Survey of band gap and ionisation energy in films that contain aluminium

Using SIESTA with AM05, we computed the band gap and ionisation energy for a set of 12 films that contain aluminium, listed in the table that follows. The geometries used here come from an earlier relaxation with PBE.

| crystal | crystal structure | film | band gap (eV) | ionisation energy (eV) |
|---|---|---|---|---|
| Sc2AlIn2N5(010) | Imm2 | 6.8 Å | 1.2 | 4.0 |
| Al2InSb3(11-20) | P3m1 | 6.7 Å | 0.2 | 4.7 |
| AlGaSbAs(11-20) | R3m | 6.4 Å | 0.2 | 4.8 |
| AlGa4As5(010) | Cm | 8.2 Å | 1.2 | 4.9 |
| AlGaIn2N4(010) | Cm | 5.0 Å | 0.6 | 5.1 |
| Al3AsP2(11-20) | P3m1 | 5.9 Å | 0.3 | 5.2 |
| Al2GaAs2P(010) | Imm2 | 6.0 Å | 0.5 | 5.3 |
| Al2In3P5(11-20) | R3m | 8.2 Å | 1.5 | 5.3 |
| Al5As3P2(11-20) | R3m | 8.0 Å | 1.2 | 5.4 |
| AlAuO2(11-20) | P6_3/mmc | 5.9 Å | 1.2 | 5.5 |
| AlH3(11-20) | R-3c | 11.2 Å | 1.5 | 6.3 |
| Al2O3(0001) | R-3c | 6.6 Å | 5.0 | 6.9 |

The highest ionisation energy belongs to Al2O3(0001) and the lowest ionisation energy to Sc2AlIn2N5(010), with 6.9 eV and 4.0 eV respectively. Sorting the table by band gap shows that the ionisation energy mostly increases along with it, in the sense that a larger band gap tends to go with a higher ionisation energy.

Not every crystal fits, though. Sc2AlIn2N5(010) has a band gap of 1.2 eV against 0.3 eV for Al3AsP2(11-20), but its ionisation energy, at 4.0 eV, is lower than the 5.2 eV of Al3AsP2(11-20). We also see an exception in AlGa4As5(010) compared with Al2GaAs2P(010). At 1.2 eV, AlGa4As5(010) has a larger band gap than Al2GaAs2P(010) (0.5 eV), but a lower ionisation energy (4.9 eV against 5.3 eV). Splitting the table helps here: crystals that contain indium (4 of them) average 4.8 eV in ionisation energy, the remaining ones 5.5 eV.